### Tabulated Young's modulus and density of crystals of two elements

The table below lists the Young's modulus and density of 17 crystals of two elements, calculated with PET-OMAD-S in UPET 0.3.1.

```
crystal              Young's modulus (GPa)  density (g/cm³)
NbW4 (R-3m)                            274             17.2
RuSi (P2_13)                           237              8.3
MoP2 (C2/m)                            265              6.1
AlSb (zinc blende)                      73              4.2
YIn (CsCl type)                         61              6.7
BeSe (zinc blende)                     125              4.3
CdS (wurtzite)                          46              4.8
Na3P (P6_3/mmc)                         37              1.8
SiC (rock salt)                        623              4.0
Si9Sn (R3m)                            104              2.9
LaPt2 (cubic Laves)                    149             14.9
ZnPd (P4/mmm)                          156             10.4
Ge5As3 (P4/mmm)                         80              6.4
Al4Ag3 (I4/mmm)                         90              6.3
GaAs (NiAs type)                        33              6.3
MoN2 (P6_3/mmc)                        467              7.4
BeO (wurtzite)                         350              3.0
```

The density ranges from 1.8 g/cm³ for Na3P to 17.2 g/cm³ for NbW4. No clear trend connects the Young's modulus with the density among these crystals.